### Crystals that contain iron: mean nearest-neighbour distance, density and net spin moment per atom

The table below lists the mean nearest-neighbour distance, density and net spin moment per atom of 13 crystals that contain iron, as calculated with PBEsol in VASP 6.6.1. The mean atomic mass is included for reference. It is derived from the composition, not calculated.

```
crystal        structure  mean nearest-neighbour distance (Å)  mean atomic mass (u)  density (g/cm³)  net moment per atom (μB)
MnFe5Co2Ni2       P4/mmm                                2.416                 56.94             8.64                       1.9
Fe3Sn           P6_3/mmc                                2.498                 71.56             9.01                       1.6
FeCoNi2           P4/mmm                                2.440                 58.04             9.12                       1.4
Fe2Co2Ni2PdPt       Pmmm                                2.535                 81.06            11.36                       1.4
Fe3Pd4Pt            Pmmm                                2.638                 98.54            11.97                       1.3
CrInFeCu            P4mm                                2.558                 71.55             8.46                       1.3
FeNi2          CdI2 type                                2.464                 57.74             9.03                       1.2
MnFeNi4Pd2        P4/mmm                                2.548                 69.80             9.71                       1.2
FeMo           CsCl type                                2.569                 75.90             9.66                       0.9
Fe3CoB4               Pc                                1.951                 33.71             7.22                       0.5
FeHS2               Cmcm                                1.918                 30.24             3.77                       0.2
MgFeO2              C2/m                                2.079                 28.04             4.92                       0.0
AlFe2Mo           I4/mmm                                2.511                 58.66             8.00                       0.0
```

A tendency can be seen for the mean nearest-neighbour distance to be larger in those crystals whose mean atomic mass is higher. The tendency does not hold for Fe3Sn and MnFeNi4Pd2. With a mean atomic mass of 71.56 u, Fe3Sn exceeds MnFeNi4Pd2 (69.80 u) in this respect, but its mean nearest-neighbour distance of 2.498 Å is smaller than that of MnFeNi4Pd2, which is 2.548 Å. Fe2Co2Ni2PdPt is a further exception when compared with CrInFeCu. Its mean atomic mass is higher (81.06 u, compared with 71.55 u for CrInFeCu), whereas its mean nearest-neighbour distance is smaller (2.535 Å, compared with 2.558 Å). Among the crystals listed, Fe3Pd4Pt has the largest mean nearest-neighbour distance, at 2.638 Å, and FeHS2 the smallest, at 1.918 Å.